For 12 crystals of space group R3m that contain phosphorus, the elastic constant C44 and elastic constant C33 were calculated with PBE using the unnamed plane-wave code, and the results are collected in the following table.

```
crystal     C44 (GPa)  C33 (GPa)
Ga2AsP          40.63     145.67
Al5AsP4         40.14     157.62
Al5As2P3        38.76     151.97
Al2Ga3As4P      37.20     137.80
Al2GaIn2P5      35.11     143.45
GaInP2          34.44     137.07
GaInAsP         30.78     121.94
In3BAs2P2       27.53     140.47
In4P3N          27.27     132.52
GaInSbP         25.56     105.21
In2AsP          24.41     103.63
In4SbAsP2       21.90      94.81
```

With 40.63 GPa, Ga2AsP shows the highest elastic constant C44 of the set, whereas In4SbAsP2, at 21.90 GPa, shows the lowest elastic constant C44. In most cases, a crystal with a higher elastic constant C33 also has a higher elastic constant C44. Against this trend, In3BAs2P2 has a higher elastic constant C33 than GaInP2 (140.47 GPa and 137.07 GPa), but an elastic constant C44 that is lower, 27.53 GPa as opposed to 34.44 GPa.